### The net spin moment per atom, density and band gap of crystals that contain oxygen from calculation

For each of 6 crystals that contain oxygen, the table gives the net spin moment per atom, density and band gap as calculated with revPBE in SIESTA.

```
crystal     structure  net moment per atom (μB)  density (g/cm³)  band gap (eV)
Sr2VSbO6           Pm                      0.07            4.370            0.0
Ba2NbRuO6       Fm-3m                      0.10            6.792            0.0
BaSrZrRuO6      F-43m                      0.20            6.080            0.0
CaLa2CrO6         R-3                      0.20            5.636            0.0
NbVO4            Cmmm                      0.33            5.072            0.0
NiWO4            P2/c                      0.33            7.605            0.6
```

Where the band gap is larger, the density is mostly higher too. The highest density in the table belongs to NiWO4 (7.605 g/cm³), the lowest to Sr2VSbO6 (4.370 g/cm³).